Films with (111) faces: work function and surface energy

This section reports calculated work function and surface energy for 16 films with (111) faces. All values come from r2SCAN calculations carried out in GPAW 26.7.0.

```
crystal     crystal structure    film  work function (eV)  surface energy (J/m²)
Ga2Au(111)       antifluorite   7.0 Å                 4.3                    0.7
Rh(111)                   fcc   8.9 Å                 5.1                    2.2
TiNi3(111)         Cu3Au type   6.2 Å                 4.9                    2.4
CoSi2(111)           fluorite  18.4 Å                 5.2                    1.7
YGa3(111)          Cu3Au type   7.3 Å                 4.0                    1.0
Pd3Sn(111)         Cu3Au type  11.5 Å                 4.7                    1.3
TiAl3(111)         Cu3Au type  11.4 Å                 4.5                    1.1
InPt3(111)         Cu3Au type  11.5 Å                 4.9                    1.4
Sr(111)                   bcc  13.5 Å                 2.5                    0.5
Al2Cu(111)       antifluorite  13.2 Å                 4.3                    1.4
YSn3(111)          Cu3Au type  13.4 Å                 4.0                    0.4
LuGa3(111)         Cu3Au type   7.2 Å                 4.1                    1.1
Cu3Ag(111)         Cu3Au type   6.4 Å                 4.8                    1.3
Ba(111)                   fcc  14.3 Å                 2.3                    0.3
TiH2(111)            fluorite  12.6 Å                 4.1                    1.3
Al2Au(111)       antifluorite  10.4 Å                 4.2                    1.2
```

The largest work function in the table belongs to CoSi2(111) (5.2 eV). The smallest work function belongs to Ba(111) (2.3 eV). As a rule, though not without exceptions, the crystals with a higher surface energy are also those with a larger work function. TiH2(111) and TiAl3(111) illustrate an exception: the surface energy of TiH2(111) (1.3 J/m²) is higher than that of TiAl3(111) (1.1 J/m²), but the work function of TiH2(111) (4.1 eV) is smaller than that of TiAl3(111) (4.5 eV).